Each row of the table is one of 6 crystals that contain strontium. The columns hold net spin moment per atom and density of states near the Fermi level, and these were computed in GPAW 26.7.0 with r2SCAN. Before these calculations, each structure had been relaxed with PBEsol.

| crystal | structure | net moment per atom (μB) | DOS within 0.2 eV of the Fermi level (states/eV per atom) |
|---|---|---|---|
| SrFeO3 | cubic perovskite | 0.763 | 0.171 |
| SrFeO2 | P4/mmm | 0.869 | 0.303 |
| Ba2SrRuO6 | R-3 | 0.200 | 0.533 |
| Ba2SrRuSe6 | R-3 | 0.282 | 0.539 |
| Ba2SrRuS6 | R-3 | 0.394 | 0.567 |
| Sr2TiVTe6 | P-3m1 | 0.157 | 0.830 |

For the net spin moment per atom, the two ends of the range are SrFeO2 and Sr2TiVTe6. SrFeO2 sits at the top with 0.869 μB, and Sr2TiVTe6 sits at the bottom with 0.157 μB. On the whole, a larger net spin moment per atom goes with a lower density of states near the Fermi level in this table. A few crystals may not follow this. The tendency does not hold everywhere. Take Ba2SrRuS6 and Ba2SrRuO6. The net spin moment per atom of Ba2SrRuS6 is 0.394 μB and that of Ba2SrRuO6 is 0.200 μB, so Ba2SrRuS6 has the larger net spin moment per atom. Even so, the density of states near the Fermi level of Ba2SrRuS6 is higher than that of Ba2SrRuO6, 0.567 states/eV per atom compared with 0.533 states/eV per atom. For the net spin moment per atom, a mean of 0.611 μB holds for the 3 crystals that contain oxygen, and a mean of 0.278 μB for the others. Down the group, the net spin moment per atom changes without a consistent direction: Ba2SrRuO6 0.200 μB, Ba2SrRuS6 0.394 μB, Ba2SrRuSe6 0.282 μB.